**Computed lattice parameter b and formation energy for crystals of space group P2/m that contain lead**

This table holds calculated lattice parameter b and formation energy for 11 crystals of space group P2/m that contain lead, obtained with PET-OMAD-S in UPET 0.3.1.

| crystal | b (Å) | formation energy (eV/atom) |
|---|---|---|
| Pb8Se5S3 | 4.2638 | -0.53 |
| MgSnPb4S6 | 4.0516 | -0.67 |
| Si5Pb | 3.9810 | 0.19 |
| SnPbPBr | 4.1521 | -0.36 |
| Pb3TeSe2 | 4.3974 | -0.46 |
| MgSnPb4Se6 | 4.2012 | -0.62 |
| SnPbPCl | 4.1332 | -0.40 |
| GePb3 | 4.9381 | 0.12 |
| MgSnPb4Se4S2 | 4.1525 | -0.63 |
| Sn2Pb2P2BrCl | 4.1364 | -0.38 |
| Pb6Te5Se | 4.5154 | -0.39 |

Of all entries, the lattice parameter b was largest for GePb3 (4.9381 Å) and smallest for Si5Pb (3.9810 Å). Across the table, the formation energy gave no clear indication of the lattice parameter b. Taken as a group, the 6 crystals that contain tin averaged 4.1378 Å in lattice parameter b, the remaining ones 4.4191 Å.